### Calculated minimum optical phonon frequency, volume per atom and elastic constant C44 for crystals of space group R3m

In the following table, 16 crystals of space group R3m are compared by their minimum optical phonon frequency, volume per atom and elastic constant C44. These values come from calculations with PET-OMAD-S in UPET.

| crystal | min. optical phonon at Γ (cm⁻¹) | volume per atom (Å³) | C44 (GPa) |
|---|---|---|---|
| ZrSi4GeN8 | 127 | 9.484 | 171.6 |
| Si3Sn2Pb3 | 18 | 30.803 | 16.0 |
| Al3In2As3P2 | 39 | 23.871 | 28.2 |
| Ge4SeS7 | 83 | 19.143 | 32.1 |
| CdSnAsP | 37 | 26.756 | 18.5 |
| GaInSb2N4 | 72 | 15.321 | 48.7 |
| ZnInAsTe | 38 | 28.197 | 19.2 |
| Ti2Ta2NbSi5 | 77 | 16.306 | 96.1 |
| ZrAgTeSe | 35 | 22.896 | 0.8 |
| HfVWC2 | 90 | 11.792 | 108.0 |
| Zr3CN | 122 | 14.744 | 63.7 |
| MgHg4S5 | 18 | 24.737 | 13.0 |
| Ga4InSb3As2 | 29 | 27.317 | 23.4 |
| MgHg4Te4Se | 12 | 33.194 | 8.8 |
| Pb4Te2SeS | 30 | 31.116 | 8.2 |
| MgSiGe | 161 | 19.619 | 28.9 |

As a rough trend, the volume per atom is smaller for crystals whose minimum optical phonon frequency is higher. An exception is ZnInAsTe: its minimum optical phonon frequency is higher than that of MgHg4S5 (38 cm⁻¹ against 18 cm⁻¹), yet its volume per atom is larger (28.197 Å³ against 24.737 Å³). The highest minimum optical phonon frequency is found for MgSiGe and the lowest for MgHg4Te4Se, with values of 161 cm⁻¹ and 12 cm⁻¹.